For 8 crystals that contain zirconium we calculated the minimum direct gap and effective electron mass with PBE in ABINIT, and the table collects those values. Before these calculations, the crystal structures had already been relaxed with PBEsol.

```
crystal,minimum direct gap (eV),electron mass (mₑ)
MgZrB2O6 (R-3),4.4,2.4
CaZrO3 (P4mm),3.8,0.7
BaZr2PbO6 (Amm2),3.8,0.7
KNaZrN2 (P-4m2),1.8,0.5
ZrSiC2 (R3m),1.0,0.5
ZrGeO4 (Cmmm),1.4,0.4
ZrHfPb2O6 (P4mm),2.5,0.3
ZrGe2N4 (R3m),1.0,0.2
```

If you sort by effective electron mass, you'll see that the minimum direct gap mostly goes up along with it, so a larger effective electron mass tends to come with a larger minimum direct gap. Against the trend, ZrSiC2 has a larger effective electron mass than ZrHfPb2O6, 0.5 mₑ against 0.3 mₑ, and a minimum direct gap that is smaller, 1.0 eV against 2.5 eV. Take the 5 crystals that contain oxygen. Their mean minimum direct gap is 3.2 eV. For the remaining crystals it's 1.3 eV.